### Maximum shift of a host atom and defect formation energy of hydrogen interstitials, a worked exercise

Here 8 hydrogen interstitials are set out with their maximum shift of a host atom and defect formation energy. None of these figures is measured: each was computed with r2SCAN in VASP 6.6.1.

```
crystal    crystal structure                            defect  max. shift of a host atom (Å)  defect formation energy (eV)
ZnSiO3                   R32  H interstitial, cell of 41 atoms                           0.39                         3.925
Cs2AgBiF6              Fm-3m  H interstitial, cell of 31 atoms                           2.16                         2.148
TiCd2SnO6                 R3  H interstitial, cell of 41 atoms                           0.35                         1.168
Cd2SeS                  R-3m  H interstitial, cell of 29 atoms                           0.33                         0.873
HfTiC2                  R-3m  H interstitial, cell of 29 atoms                           0.10                         0.660
TiAl3                 I4/mmm  H interstitial, cell of 37 atoms                           0.06                         0.159
IrO2                P4_2/mnm  H interstitial, cell of 25 atoms                           0.29                         0.070
NbP                   I4_1md  H interstitial, cell of 37 atoms                           0.04                        -0.256
```

Looking down the defect formation energy column, the values run from -0.256 eV for the H interstitial in NbP up to 3.925 eV for the H interstitial in ZnSiO3. The maximum shift of a host atom and the defect formation energy broadly rise together: the crystals with a larger maximum shift of a host atom are, for the most part, those with a higher defect formation energy. This does not hold for every pair. Although the maximum shift of a host atom of the H interstitial in Cs2AgBiF6 (2.16 Å) is larger than that of the H interstitial in ZnSiO3 (0.39 Å), the defect formation energy of the H interstitial in Cs2AgBiF6 is lower: 2.148 eV against 3.925 eV.

Defect energies here refer to neutral defects, with atoms exchanged with the pure elements.